For 11 crystals that contain sulfur, the minimum direct gaps were calculated with HSE06@PBE, using GPAW 26.7.0. The results are gathered in the table below. These calculations start from structures that had been relaxed with PBEsol, not with the method used for the values themselves. Unlike the other columns, the mean atomic mass does not come from the calculations but from the formula of each crystal.

```
crystal	structure	minimum direct gap (eV)	mean atomic mass (u)
ZnHgSeS	R3m	1.2	94
CaZnSeS	R3m	2.6	54
Cd2SeS	R3m	1.5	84
BaB2S4	Cc	3.7	41
MgPbSeS	P3m1	2.3	86
Cs2HgS2O6	R-3m	3.4	57
BaPbS2	R-3m	2.5	102
Na3AsS4	P-43m	3.9	34
CsCSN	Pbcm	5.2	48
ZrHf3S8	I-42m	2.2	74
NaAg2PS4	I-42m	3.2	50
```

There is a tendency in the table for the mean atomic mass to be lower where the minimum direct gap is larger. We should not read too much into this tendency. For BaPbS2 the minimum direct gap is 2.5 eV and for Cd2SeS it is 1.5 eV, so BaPbS2 has the larger minimum direct gap. Its mean atomic mass, however, is higher, at 102 u against 84 u. Of all the crystals listed, CsCSN has the largest minimum direct gap, at 5.2 eV. The smallest minimum direct gap belongs to ZnHgSeS, at 1.2 eV. Among the crystals, 4 contain selenium. Their mean minimum direct gap is 1.9 eV, against 3.4 eV for the other crystals.